Computed surface energy and mean nearest-neighbour distance of films that contain magnesium

This log entry collects the surface energy and mean nearest-neighbour distance of 17 films that contain magnesium, calculated at the PET-MAD-S 1.6 level in UPET 0.3.1.

| crystal | crystal structure | film | surface energy (J/m²) | mean nearest-neighbour distance (Å) |
|---|---|---|---|---|
| Mg5Pb(10-10) | P-62m | 4.8 Å | 0.772 | 3.10 |
| Li2Mg(100) | Cmcm | 4.9 Å | 0.530 | 2.99 |
| Li2MgCd(110) | Heusler | 4.7 Å | 0.642 | 2.92 |
| CaMg2Sb2(0001) | P-3m1 | 15.2 Å | 0.596 | 2.89 |
| Li2MgTl(110) | Heusler | 7.1 Å | 0.660 | 2.83 |
| MgAl4(10-11) | R-3m | 7.6 Å | 0.921 | 2.73 |
| Mg4GaBi(11-20) | R-3m | 4.7 Å | 0.599 | 2.70 |
| MgCd2Te2Se(11-20) | P3m1 | 9.1 Å | 0.304 | 2.68 |
| Mg3Ru2(001) | P4_132 | 3.4 Å | 1.534 | 2.58 |
| Mg3P2(111) | Pn-3m | 13.9 Å | 0.500 | 2.55 |
| Mg2Cu3Si(10-10) | P6_3/mmc | 12.9 Å | 1.391 | 2.54 |
| CaMgS2(11-20) | R-3m | 3.8 Å | 0.752 | 2.46 |
| Mg2Zn2HgSe5(100) | I-4m2 | 4.1 Å | 0.357 | 2.44 |
| BaMgF4(010) | Cmc2_1 | 7.3 Å | 0.382 | 2.08 |
| CaMgF4(010) | Cmmm | 3.6 Å | 0.802 | 2.07 |
| MgZnO2(11-20) | P3m1 | 9.8 Å | 1.349 | 1.92 |
| MgGeO3(0001) | R-3 | 4.6 Å | 1.139 | 1.89 |

Across these crystals, mean nearest-neighbour distance and surface energy do not follow each other in any evident way. Although Mg3Ru2(001) and Mg3P2(111) hardly differ in mean nearest-neighbour distance (2.58 Å versus 2.55 Å), their surface energy values, 1.534 J/m² and 0.500 J/m², are clearly different. Looking down the mean nearest-neighbour distance column, the values run from 1.89 Å for MgGeO3(0001) to 3.10 Å for Mg5Pb(10-10).